For 11 point defects in crystals that contain oxygen I calculated the maximum gap near the Fermi level and maximum atomic spin moment with PBEsol+D3(BJ), using VASP, and collected the results below. The geometries used here were relaxed with r2SCAN first.

| crystal | crystal structure | defect | max. gap near the Fermi level (eV) | max. spin moment of an atom (μB) |
|---|---|---|---|---|
| ZnCdC2O6 | R-3 | C vacancy, cell of 39 atoms | 1.67 | 0.962 |
| Si3GeO8 | C2 | F interstitial, cell of 25 atoms | 3.91 | 0.519 |
| MgO | wurtzite | 2.78% N | 2.11 | 0.497 |
| Na3ClO | Pm-3m | Na vacancy, cell of 34 atoms | 2.22 | 0.279 |
| MgZn2O3 | Pmm2 | 6.25% Ag | 1.08 | 0.278 |
| SnSiO4 | C222_1 | Bi-doped, cell of 24 atoms | 1.87 | 0.245 |
| CO2 | P4_12_12 | 12.5% Sb | 2.94 | 0.239 |
| SiGeN2O | Cm | Sb-doped, cell of 35 atoms | 1.59 | 0.218 |
| SiGe3O8 | C2 | Sb-doped, cell of 24 atoms | 1.92 | 0.213 |
| MgO2 | Pa-3 | 6.25% B | 2.09 | 0.112 |
| K6Si2O7 | P2_1/c | H interstitial, cell of 31 atoms | 2.90 | 0.098 |

Sorting by maximum gap near the Fermi level tells little about maximum atomic spin moment. The two look unrelated in this set. The maximum gap near the Fermi level hardly differs between MgO with 2.78% N (2.11 eV) and MgO2 with 6.25% B (2.09 eV), yet the maximum atomic spin moment does: 0.497 μB against 0.112 μB. The largest maximum atomic spin moment belongs to the C vacancy in ZnCdC2O6 (0.962 μB), the smallest to the H interstitial in K6Si2O7 (0.098 μB).